Defect formation energy, maximum shift of a host atom and outward shift of the neighbours of point defects in crystals that contain boron

We consider 13 point defects in crystals that contain boron. Their defect formation energy, maximum shift of a host atom and outward shift of the neighbours were calculated with UPET at the PET-OMat-S level and are listed below.

<table>
<tr><th>crystal</th><th>crystal structure</th><th>defect</th><th>defect formation energy (eV)</th><th>max. shift of a host atom (Å)</th><th>mean outward shift of neighbours (Å)</th></tr>
<tr><td>NbMoB4</td><td>Pmmm</td><td>B vacancy (site 1 of 2), cell of 23 atoms</td><td>0.2</td><td>0.097</td><td>0.0</td></tr>
<tr><td>Mn2Co21B6</td><td>Fm-3m</td><td>Co vacancy (12-fold site), cell of 28 atoms</td><td>1.0</td><td>0.011</td><td>0.0</td></tr>
<tr><td>BN</td><td>Cmc2_1</td><td>B vacancy, −3% biaxial strain in the (10-10) plane, cell of 31 atoms</td><td>5.7</td><td>0.159</td><td>0.1</td></tr>
<tr><td>GaBAsP</td><td>R3m</td><td>Ga-on-As antisite, cell of 28 atoms</td><td>0.8</td><td>0.371</td><td>0.0</td></tr>
<tr><td>BP</td><td>Imm2</td><td>B vacancy, −1.2% biaxial strain in the (110) plane, cell of 31 atoms</td><td>2.9</td><td>0.079</td><td>-0.1</td></tr>
<tr><td>AlB2Sb2As</td><td>P3m1</td><td>Sb-on-As antisite, cell of 24 atoms</td><td>1.4</td><td>0.143</td><td>0.1</td></tr>
<tr><td>BC2N</td><td>Pmm2</td><td>C vacancy (next to 2 B and 2 C), cell of 31 atoms</td><td>4.8</td><td>0.114</td><td>0.1</td></tr>
<tr><td>Al3B3AsP5</td><td>Pmm2</td><td>P-on-Al antisite (next to 4 P), cell of 24 atoms</td><td>2.4</td><td>0.048</td><td>0.0</td></tr>
<tr><td>GdB6</td><td>Pm-3m</td><td>B vacancy, cell of 27 atoms</td><td>3.0</td><td>0.064</td><td>-0.1</td></tr>
<tr><td>AlBN2</td><td>Cm</td><td>B-on-Al antisite (4-fold site), cell of 32 atoms</td><td>1.3</td><td>0.299</td><td>-0.2</td></tr>
<tr><td>ThRu3B2</td><td>P6/mmm</td><td>Ru-on-B antisite, cell of 36 atoms</td><td>3.6</td><td>0.489</td><td>0.2</td></tr>
<tr><td>B2PN</td><td>Cm</td><td>P vacancy (site 2 of 3), cell of 35 atoms</td><td>2.5</td><td>0.339</td><td>-0.1</td></tr>
<tr><td>GaBP2</td><td>P3m1</td><td>P-on-Ga antisite, cell of 36 atoms</td><td>1.2</td><td>0.138</td><td>0.0</td></tr>
</table>

Knowing the maximum shift of a host atom of a crystal in this table does not allow a reliable estimate of its outward shift of the neighbours. Defect energies are given for neutral defects, with atoms exchanged with the pure elements.